# Degree of spin polarisation near the Fermi level, density and mean nearest-neighbour distance across crystals that contain iron

This entry records degree of spin polarisation near the Fermi level, density and mean nearest-neighbour distance for 12 crystals that contain iron. None of the values are measured: each comes from a WC calculation in GPAW 26.7.0.

\begin{tabular}{lrrrr}
\hline
crystal & structure & degree of spin polarisation (\%) & density (g/cm³) & mean nearest-neighbour distance (Å) \\
\hline
CrFe3 & R-3m & 21.9 & 8.279 & 2.4244 \\
FeAg & P4/mmm & 70.2 & 9.473 & 2.6782 \\
FeNiPdPt & Pmmm & 54.7 & 13.090 & 2.6301 \\
FePd & CsCl type & 82.8 & 9.859 & 2.6086 \\
Fe3Sn & P6\_3/mmc & 8.6 & 8.930 & 2.5137 \\
MnFe & CsCl type & 50.4 & 8.511 & 2.4123 \\
GaFe3 & Cu3Au type & 4.9 & 8.304 & 2.5598 \\
FeNiAu2 & P4/mmm & 45.2 & 14.753 & 2.6781 \\
AlFe2Mo & Heusler & 80.7 & 7.972 & 2.5130 \\
CrFe3 & P4/mmm & 35.8 & 8.240 & 2.4290 \\
FeNi & CsCl type & 78.7 & 8.487 & 2.4416 \\
LiFeH4 & Cmmm & 85.3 & 2.524 & 1.6336 \\
\hline
\end{tabular}

Sorting by degree of spin polarisation near the Fermi level does not bring the density into any recognisable order here.